**Table of maximum gap near the Fermi level, maximum shift of a host atom, outward shift of the neighbours and defect formation energy: point defects in crystals that contain tin**

Calculated values of maximum gap near the Fermi level, maximum shift of a host atom, outward shift of the neighbours and defect formation energy are given below for 18 point defects in crystals that contain tin. All calculations used PBE and were run in VASP.

| crystal | crystal structure | defect | max. gap near the Fermi level (eV) | max. shift of a host atom (Å) | mean outward shift of neighbours (Å) | defect formation energy (eV) |
|---|---|---|---|---|---|---|
| Si3GeSn2N8 | Pm | N vacancy (site 7 of 8), cell of 27 atoms | 1.266 | 0.822 | 0.750 | 1.125 |
| Mg2Sn3O8 | P6_3mc | Mg vacancy (4-fold site), cell of 25 atoms | 1.831 | 0.197 | 0.175 | 8.331 |
| HfGe2SnO8 | I-4 | Sn-on-Ge antisite (site 1 of 2), cell of 24 atoms | 2.260 | 0.180 | 0.173 | 0.599 |
| HfSn3O8 | Pmmm | Sn vacancy (site 3 of 3), cell of 23 atoms | 1.470 | 0.155 | 0.126 | 11.576 |
| Zr2TiSnS8 | C2/m | S vacancy (next to 1 Sn and 2 Zr), cell of 23 atoms | 0.605 | 0.453 | 0.108 | 1.084 |
| SiSn3O8 | C2/m | Sn vacancy (site 1 of 2), cell of 35 atoms | 0.877 | 0.383 | 0.078 | 10.030 |
| TiSnPb2O6 | Pmm2 | O vacancy (site 4 of 5), cell of 29 atoms | 1.585 | 0.728 | 0.006 | 2.944 |
| Si4GeSnN8 | R3m | N vacancy (next to 3 Si and 1 Sn), cell of 27 atoms | 0.637 | 0.545 | -0.011 | 2.653 |
| TiSn3Se2S6 | Cm | S-on-Sn antisite (next to 5 S and 1 Se), cell of 24 atoms | 0.308 | 0.291 | -0.022 | 2.421 |
| Ba2ZrSnO6 | P4/mmm | O vacancy (next to 1 Sn and 1 Zr), cell of 29 atoms | 1.494 | 0.321 | -0.060 | 4.086 |
| SnO2 | Cmmm | O vacancy (site 2 of 2), −2.4% biaxial strain in the (110) plane, cell of 23 atoms | 1.313 | 0.157 | -0.071 | 3.928 |
| GeSn3O8 | Immm | O vacancy (site 3 of 3), cell of 23 atoms | 0.561 | 0.168 | -0.073 | 3.705 |
| SiGeSnN4 | Cm | Ge-on-Sn antisite, cell of 28 atoms | 1.076 | 0.113 | -0.091 | -0.902 |
| ZnCdSn2O6 | R3 | Zn-on-Cd antisite, cell of 40 atoms | 1.065 | 0.149 | -0.093 | -0.298 |
| SnSiO4 | I4_1/amd | O vacancy, cell of 35 atoms | 1.756 | 0.525 | -0.215 | 4.454 |
| Si5SnC6 | P3m1 | C-on-Si antisite (site 4 of 5), cell of 36 atoms | 0.610 | 0.260 | -0.217 | 4.012 |
| Mg2SiSnN4 | I-4 | Si-on-Sn antisite, cell of 32 atoms | 2.152 | 0.283 | -0.278 | -2.793 |
| La2SnPbO6 | R-3 | O vacancy, cell of 29 atoms | 1.684 | 0.403 | -0.285 | 4.058 |

The maximum shift of a host atom and the outward shift of the neighbours do not appear to be related in any consistent way here. The defects are neutral, and their energies are for atoms exchanged with the pure elements.